# Table of change in volume per atom, density of states near the Fermi level and distance to the site's neighbours for point defects in crystals that contain niobium

Listed in this table are 7 point defects in crystals that contain niobium, together with their change in volume per atom, density of states near the Fermi level and distance to the site's neighbours. All values were calculated with PBEsol using Quantum ESPRESSO.

```
crystal	crystal structure	defect	change in volume (%)	DOS within 0.4 eV of the Fermi level (states/eV per atom)	mean distance to neighbours (Å)
NbN	WC type	25% Zn	-1.090	0.4	2.243
NbSiC2	P3m1	6.25% N	-0.684	0.4	1.996
TaNbN2	Pmm2	6.25% O	0.111	0.1	2.242
Nb2AsP	Cm	8.33% Hf	0.991	0.3	2.609
TaNbCN	P3m1	25% F	1.639	0.4	2.316
Nb3Ga	Pm-3n	25% Cd	1.927	1.2	2.947
Nb4CN2	I-4m2	P-doped, cell of 35 atoms	2.591	0.5	2.363
```

The largest distance to the site's neighbours in the table belongs to Nb3Ga with 25% Cd (2.947 Å). The smallest is that of NbSiC2 with 6.25% N (1.996 Å). A tendency is apparent: the distance to the site's neighbours is mostly larger in those crystals where the change in volume per atom is larger. The tendency does not hold for NbSiC2 with 6.25% N and NbN with 25% Zn. With a change in volume per atom of -0.684 %, NbSiC2 with 6.25% N lies above NbN with 25% Zn at -1.090 %, yet the distance to the site's neighbours of NbSiC2 with 6.25% N is smaller, with 1.996 Å against 2.243 Å.